**Results for crystals that contain titanium: density and volume per atom**

This table holds calculated density and volume per atom for 14 crystals that contain titanium. The calculations used r2SCAN and were run in VASP.

| crystal | structure | density (g/cm³) | volume per atom (Å³) |
|---|---|---|---|
| Hf3Ti3N4 | R32 | 9.763 | 12.50 |
| HfTiPb2O6 | I4/m | 9.414 | 13.00 |
| TiCu2AgMo | I4mm | 8.720 | 14.43 |
| TiNbPb2O6 | R3m | 8.407 | 12.86 |
| TiNbMoN3 | Amm2 | 7.568 | 10.19 |
| Ti3Co4 | I4/mmm | 6.793 | 13.25 |
| HfTiSe4 | P-4m2 | 6.645 | 22.58 |
| SrCaHfTiO6 | F-43m | 5.902 | 12.66 |
| BaZrTiSnO6 | P4mm | 5.816 | 14.02 |
| Ti2MoSiC2 | P-6m2 | 5.661 | 11.92 |
| La2TiO5 | Pnma | 5.443 | 15.47 |
| TiCrAlC | P-3m1 | 4.677 | 12.33 |
| Na4TiZn2SnSe6S2 | Cm | 3.894 | 24.71 |
| Ti2CO2 | I-4m2 | 3.618 | 12.83 |

For these crystals, the volume per atom and the density appear unrelated. The density follows from two numbers: the mean atomic mass in u and the volume per atom in Å³. Divide the first by the second and multiply by 1.6605. The result is in g/cm³. Of all crystals listed, Na4TiZn2SnSe6S2 has the largest volume per atom (24.71 Å³) and TiNbMoN3 the smallest (10.19 Å³). With 13.00 Å³ and 12.83 Å³, the volumes per atom of HfTiPb2O6 and Ti2CO2 nearly match. Their densities, 9.414 g/cm³ and 3.618 g/cm³, do not.